This table reports calculated Poisson's ratio and lattice parameter c for 6 crystals of space group I4/mcm. All values come from EAM calculations performed in LAMMPS 22 Jul 2025.

```
crystal  Poisson's ratio   c (Å)
NiMo2              0.280  4.9023
CoMo2              0.284  4.9264
Al2Cu              0.319  4.9144
Ta2Ni              0.361  4.9164
Ta2Co              0.362  4.9568
Ta2Ag              0.377  5.3192
```

Ta2Ag shows the highest Poisson's ratio in the set, 0.377, while the lowest Poisson's ratio, 0.280, is found for NiMo2. A positive relation between lattice parameter c and Poisson's ratio is apparent. Crystals whose lattice parameter c is larger generally have a higher Poisson's ratio, though not in every case. One departure from the trend concerns CoMo2 and Al2Cu. With 4.9264 Å against 4.9144 Å, CoMo2 has the larger lattice parameter c, but its Poisson's ratio (0.284) is lower than that of Al2Cu (0.319). The mean Poisson's ratio is 0.367 for the 3 entries that contain tantalum and 0.294 for all other entries. NiMo2 and Ta2Ni have nearly the same lattice parameter c (4.9023 Å and 4.9164 Å), yet their Poisson's ratio values differ clearly, at 0.280 against 0.361.